This entry collects elastic constant C12, Poisson's ratio, elastic constant C11 and elastic constant C13 for 9 crystals of two elements. The values come from PBEsol calculations carried out in the unnamed code.

\begin{tabular}{lrrrr}
\hline
crystal & C12 (GPa) & Poisson's ratio & C11 (GPa) & C13 (GPa) \\
\hline
Sc6O (P-31m) & 48.51 & 0.2540 & 131.68 & 37.90 \\
Zr5Sn3 (P6\_3/mcm) & 105.32 & 0.2779 & 206.50 & 47.87 \\
AlCu (R-3m) & 105.97 & 0.3326 & 162.04 & 71.87 \\
ZnPd (P4/mmm) & 107.92 & 0.3456 & 246.82 & 153.01 \\
Al3W2 (I4/mmm) & 165.79 & 0.3230 & 190.74 & 118.71 \\
Mn3Si (P6\_3/mmc) & 170.75 & 0.3537 & 271.13 & 116.54 \\
Ta2Mo3 (R-3m) & 177.04 & 0.3189 & 390.79 & 198.95 \\
V2Co (I4/mcm) & 191.56 & 0.3566 & 325.31 & 147.64 \\
W5Ge3 (P6\_3/mcm) & 224.15 & 0.3470 & 392.84 & 157.18 \\
\hline
\end{tabular}

The highest Poisson's ratio here belongs to V2Co (0.3566), and the lowest to Sc6O (0.2540). On the whole, the elastic constant C12 tends to be higher where the Poisson's ratio is higher. ZnPd and Ta2Mo3 run against this trend. The Poisson's ratio of ZnPd is higher (0.3456 versus 0.3189), while its elastic constant C12 is lower (107.92 GPa versus 177.04 GPa). A similar Poisson's ratio does not guarantee a similar elastic constant C12: ZnPd and W5Ge3 have a Poisson's ratio of 0.3456 and 0.3470, but an elastic constant C12 of 107.92 GPa and 224.15 GPa.